Below are 15 crystals that contain nitrogen with their formation energy, bulk modulus, elastic constant C44 and density, all computed at the PET-MAD-S 1.6+D3(BJ) level using UPET.

```
crystal,structure,formation energy (eV/atom),bulk modulus (GPa),C44 (GPa),density (g/cm³)
RbN3,P4/mmm,-0.26,21.68,2.02,2.767
Sc4GaN5,R3m,-1.65,147.36,37.83,3.884
Al2PN,R3m,-0.83,124.46,61.13,2.792
GaBPN,P3m1,-0.55,164.11,76.39,4.475
Al3GaIn2N6,P31m,-0.93,186.07,77.55,5.326
Zn3Si2GeN6,P31m,-0.57,181.44,81.01,5.308
YScInN3,I4mm,-1.43,178.61,123.41,6.277
Lu2ScInN4,I-4m2,-1.67,181.86,142.31,9.447
YSc2AlN4,R3m,-1.94,196.51,145.24,4.860
YSc2Al2N5,R3m,-1.81,208.11,156.07,4.758
Sc2Al2GaN5,R-3m,-1.55,238.68,157.07,4.938
SiGe5N8,R-3m,-0.33,251.89,161.48,6.297
Sc4AlN5,I4/mmm,-2.09,209.52,188.07,4.333
ScAlGaN3,I4mm,-1.31,231.77,197.89,5.286
TiSi4GeN8,F-43m,-1.08,268.02,229.63,4.617
```

Of all entries, TiSi4GeN8 has the highest bulk modulus, at 268.02 GPa, and RbN3 the lowest, at 21.68 GPa. As the bulk modulus rises, the elastic constant C44 mostly rises too, though not in every case.

Al3GaIn2N6 runs against this trend: its bulk modulus is higher than that of YScInN3 (186.07 GPa against 178.61 GPa), yet its elastic constant C44, at 77.55 GPa, is lower than the 123.41 GPa of YScInN3. Another exception is Sc2Al2GaN5. Compared with Sc4AlN5, it has a higher bulk modulus, 238.68 GPa against 209.52 GPa, yet an elastic constant C44 that is lower, 157.07 GPa against 188.07 GPa.